**Table of lattice parameter a and density for crystals of space group R3m that contain chlorine**

For 6 crystals of space group R3m that contain chlorine, the table gives the lattice parameter a and density as calculated in SIESTA at the optB88-vdW level. The mean atomic mass was obtained from the formula and is not an output of the runs.

```
crystal  mean atomic mass (u)  a (Å)  density (g/cm³)
LiInNCl                    43  3.523              4.4
InAgNCl                    68  3.558              6.2
NiICl                      74  3.764              5.0
NbSbCl                     83  3.229              5.9
Cd2AsCl                    84  4.482              4.8
InAuNCl                    90  3.533              8.2
```

Of all entries, Cd2AsCl has the largest lattice parameter a (4.482 Å) and NbSbCl the smallest lattice parameter a (3.229 Å). Knowing the mean atomic mass of a crystal in this table tells little about its lattice parameter a. With a mean atomic mass of 83 u for NbSbCl and 84 u for Cd2AsCl, the two are close, yet their lattice parameters a differ: 3.229 Å against 4.482 Å.